A table of surface energy and mean nearest-neighbour distance for films with (11-20) faces that contain silver

Using PBE in Quantum ESPRESSO, we obtained the surface energy and mean nearest-neighbour distance of 14 films with (11-20) faces that contain silver. The table shows them.

| crystal | crystal structure | film | surface energy (J/m²) | mean nearest-neighbour distance (Å) |
|---|---|---|---|---|
| KIn2AgSe2(11-20) | P-3m1 | 6.1 Å | 0.244 | 2.833 |
| GaAgSbCl(11-20) | R3m | 4.4 Å | 0.180 | 2.464 |
| CrAgS2(11-20) | R3m | 5.3 Å | 0.623 | 2.344 |
| InAgAu3(11-20) | P3m1 | 4.6 Å | 0.637 | 2.799 |
| AlAg(11-20) | WC type | 7.4 Å | 0.813 | 2.708 |
| Al3CuAg(11-20) | P3m1 | 8.5 Å | 0.788 | 2.550 |
| Zn3CuAg(11-20) | P3m1 | 6.4 Å | 0.811 | 2.543 |
| La2AgIrSb2(11-20) | R3m | 4.7 Å | 0.668 | 2.772 |
| In3NiAg(11-20) | P3m1 | 9.3 Å | 0.572 | 2.702 |
| InCuAgPd(11-20) | P3m1 | 4.6 Å | 0.838 | 2.615 |
| LaAgO2(11-20) | R-3m | 7.7 Å | 0.627 | 2.110 |
| AgAu2Pd(11-20) | P-6m2 | 7.2 Å | 1.066 | 2.782 |
| AgAu(11-20) | WC type | 4.4 Å | 0.887 | 2.850 |
| Sr2AgAuBi2(11-20) | P-6m2 | 9.8 Å | 0.557 | 2.957 |

Here, knowing the surface energy says little about the mean nearest-neighbour distance. InAgAu3(11-20) and LaAgO2(11-20) have nearly the same surface energy, 0.637 J/m² and 0.627 J/m². Their mean nearest-neighbour distances differ clearly: 2.799 Å and 2.110 Å. The mean nearest-neighbour distance ranges from 2.110 Å for LaAgO2(11-20) to 2.957 Å for Sr2AgAuBi2(11-20).